Crystals that contain lithium: volume per atom and shear modulus

Calculated values of volume per atom and shear modulus for 8 crystals that contain lithium are collected in the table. The calculations used WC in GPAW 26.7.0.

| crystal | volume per atom (Å³) | shear modulus (GPa) |
|---|---|---|
| LiBr (rock salt) | 20.044 | 19.13 |
| LiMg (CsCl type) | 20.174 | 16.61 |
| Li2IBr (P4/mmm) | 23.226 | 16.31 |
| LiZn (CsCl type) | 14.228 | 17.16 |
| LiSc2Co (Heusler) | 16.084 | 28.77 |
| LiI (rock salt) | 25.962 | 15.08 |
| LiHg (CsCl type) | 17.739 | 19.47 |
| LiPb (CsCl type) | 21.870 | 14.41 |

At the top of the range, LiSc2Co reaches a shear modulus of 28.77 GPa. At the bottom stands LiPb with 14.41 GPa. In most cases, the volume per atom is smaller where the shear modulus is higher. LiHg runs against this: its shear modulus is higher than that of LiZn (19.47 GPa against 17.16 GPa), yet its volume per atom, 17.739 Å³, is larger than the 14.228 Å³ of LiZn.